This table reports the density, band gap, formation energy and mean nearest-neighbour distance of 9 crystals that contain oxygen, calculated with PBEsol using VASP. In general, PBEsol yields band gaps smaller than the measured ones.

| crystal | structure | density (g/cm³) | band gap (eV) | formation energy (eV/atom) | mean nearest-neighbour distance (Å) |
|---|---|---|---|---|---|
| NaO2 | Pnnm | 2.5 | 0.0 | −0.7864 | 1.6747 |
| Zr2Hf3SnO2 | C2 | 10.4 | 0.0 | −1.4320 | 2.2185 |
| HfMn5O6 | P-6 | 7.0 | 0.0 | −1.5089 | 2.0367 |
| Zr2GeSnO8 | I-4 | 6.4 | 3.5 | −2.6494 | 1.9294 |
| NaAlSiO4 | P6_3 | 2.4 | 4.1 | −2.7811 | 1.7548 |
| ZrTi2NbO8 | I-4m2 | 4.8 | 0.0 | −2.9730 | 1.8510 |
| Ca2ScPO6 | I4/m | 4.0 | 4.2 | −3.0104 | 1.8930 |
| BaCaZr2O6 | Fm-3m | 5.3 | 3.2 | −3.3056 | 2.2457 |
| Sr2ScTaO6 | C2/c | 6.4 | 3.4 | −3.3158 | 2.1172 |

- Moving to entries with a higher density, one usually finds that the mean nearest-neighbour distance is larger as well.
- This does not hold for HfMn5O6 compared with BaCaZr2O6. With a higher density, 7.0 g/cm³ versus 5.3 g/cm³, HfMn5O6 nonetheless has a smaller mean nearest-neighbour distance, 2.0367 Å versus 2.2457 Å.
- Among these crystals, BaCaZr2O6 has the largest mean nearest-neighbour distance, 2.2457 Å, and NaO2 the smallest mean nearest-neighbour distance, 1.6747 Å.